Below are calculated values of the distance to the site's neighbours, change in volume per atom and maximum gap near the Fermi level for 12 tin-doped crystals, obtained with r2SCAN in the unnamed plane-wave code.

| crystal | crystal structure | defect | mean distance to neighbours (Å) | change in volume (%) | max. gap near the Fermi level (eV) |
|---|---|---|---|---|---|
| HgTe | zinc blende | Sn-doped, cell of 32 atoms | 3.045 | 1.8 | 0.212 |
| Al6Ge5 | R-3c | Sn-doped, cell of 44 atoms | 2.774 | 1.3 | 0.486 |
| In7As4P3 | R3 | Sn-doped, cell of 28 atoms | 2.745 | 1.6 | 0.215 |
| GaInP2 | P-4m2 | Sn-doped, cell of 32 atoms | 2.549 | 0.7 | 1.242 |
| GaAlP2 | P3m1 | Sn-doped, cell of 36 atoms | 2.535 | 1.4 | 1.609 |
| Al3Ga2InP6 | Cm | Sn-doped, cell of 36 atoms | 2.524 | 1.3 | 1.705 |
| MgZnO2 | P3m1 | Sn-doped, cell of 48 atoms | 2.281 | 2.0 | 1.454 |
| ScAlGa2O6 | R3 | Sn-doped, cell of 40 atoms | 2.132 | 4.4 | 3.865 |
| In2O3 | Ia-3 | Sn-doped, cell of 40 atoms | 2.097 | 0.6 | 1.526 |
| Rb3As5O9 | P31m | Sn-doped, cell of 34 atoms | 2.079 | 4.3 | 3.155 |
| TiZnO3 | R-3 | Sn-doped, cell of 40 atoms | 2.066 | 1.4 | 3.509 |
| Si2CN4 | Aea2 | Sn-doped, cell of 28 atoms | 1.876 | −2.6 | 2.271 |

Sn-doped ScAlGa2O6 stands out with the largest change in volume per atom, 4.4 %, whereas the smallest value, −2.6 %, is found for Sn-doped Si2CN4. No consistent trend links the change in volume per atom to the maximum gap near the Fermi level in these data. Taken as a group, the 5 crystals that contain oxygen average 2.5 % in change in volume per atom, against 0.8 % for all other entries.